mBEEF calculations in VASP supply the mean nearest-neighbour distance and band gap for the 15 crystals that contain oxygen of this table.

\begin{tabular}{lrr}
\hline
crystal & mean nearest-neighbour distance (Å) & band gap (eV) \\
\hline
Na2BH4ClO4 (P4/nmm) & 1.36 & 5.857 \\
SiO2 (P3\_221) & 1.61 & 6.794 \\
TaNbGa2O8 (P2) & 1.92 & 3.755 \\
AlCd2AgO4 (I-42m) & 1.96 & 0.457 \\
PbTiO3 (P4mm) & 1.97 & 2.416 \\
TiSnO4 (I-4m2) & 1.99 & 2.808 \\
MgZr2O5 (Cmcm) & 2.02 & 4.958 \\
GaAgO2 (R-3m) & 2.03 & 0.979 \\
BaTiO3 (P4mm) & 2.08 & 2.304 \\
Ba2NiPtO6 (P3m1) & 2.09 & 1.281 \\
SrRuO3 (I4/mcm) & 2.10 & 0.000 \\
Sr2ZrRuO6 (I4/m) & 2.13 & 0.000 \\
PbO2 (Pa-3) & 2.20 & 0.000 \\
BaSrPb2O6 (Imm2) & 2.26 & 0.389 \\
Bi2SO2 (Pnnm) & 2.32 & 1.337 \\
\hline
\end{tabular}

In most cases, a crystal with a larger band gap has a smaller mean nearest-neighbour distance. One exception is BaTiO3. It has a larger band gap than AlCd2AgO4, 2.304 eV against 0.457 eV, but a larger mean nearest-neighbour distance, 2.08 Å against 1.96 Å. Likewise, Bi2SO2 does not follow the tendency relative to SrRuO3. Its band gap is larger (1.337 eV against 0.000 eV), and its mean nearest-neighbour distance is nevertheless larger (2.32 Å against 2.10 Å).